We ran r2SCAN calculations in VASP for 6 crystals that contain hafnium. The table shows the resulting band gap, minimum optical phonon frequency and maximum zone-centre phonon frequency without LO shift.

```
crystal    structure  band gap (eV)  min. optical phonon at Γ (cm⁻¹)  max. phonon at Γ, no LO shift (cm⁻¹)
Ba2HfPbO6      Fm-3m            2.8                            −67.1                                765.98
KHfPBr2        P-6m2            0.6                             57.4                                322.80
YZrHf2          Pmm2            0.0                             74.0                                174.42
HfTaN2         P-6m2            0.0                            110.8                                658.48
HfSiC2           R3m            1.6                            140.7                                793.91
HfTe         WC type            0.0                            176.1                                178.92
```

Where the maximum zone-centre phonon frequency without LO shift is higher, the band gap is usually larger too. The tendency does not hold for HfTaN2 compared with KHfPBr2. HfTaN2 has the higher maximum zone-centre phonon frequency without LO shift, 658.48 cm⁻¹ against 322.80 cm⁻¹. Its band gap of 0.0 eV is still smaller than the 0.6 eV of KHfPBr2.

Negative values in the phonon table stand for imaginary frequencies. An imaginary frequency means the structure is not stable in this form.